The following 9 crystals that contain arsenic were calculated with r2SCAN in GPAW 26.7.0. The table gives their effective electron mass and mean nearest-neighbour distance.

| crystal | structure | electron mass (mₑ) | mean nearest-neighbour distance (Å) |
|---|---|---|---|
| BaAs | P-6m2 | 0.199 | 3.002 |
| Li6SbAs | P4/nmm | 0.373 | 2.728 |
| CaZn2As2 | P-3m1 | 0.186 | 2.609 |
| Al4SbAs3 | Pmm2 | 0.255 | 2.489 |
| AlGa2As2P | P3m1 | 0.095 | 2.417 |
| Al3AsP2 | P3m1 | 0.324 | 2.386 |
| AlGa2As2N | I-4m2 | 0.076 | 2.253 |
| B4As3N | P-43m | 0.302 | 1.849 |
| Sc2AsPO8 | I-4m2 | 0.889 | 1.710 |

BaAs shows the largest mean nearest-neighbour distance in the table (3.002 Å). The smallest mean nearest-neighbour distance belongs to Sc2AsPO8 (1.710 Å). The data give no clear connection between effective electron mass and mean nearest-neighbour distance. The calculations say nothing about whether all of these crystals can be made, and some of them exist only on paper.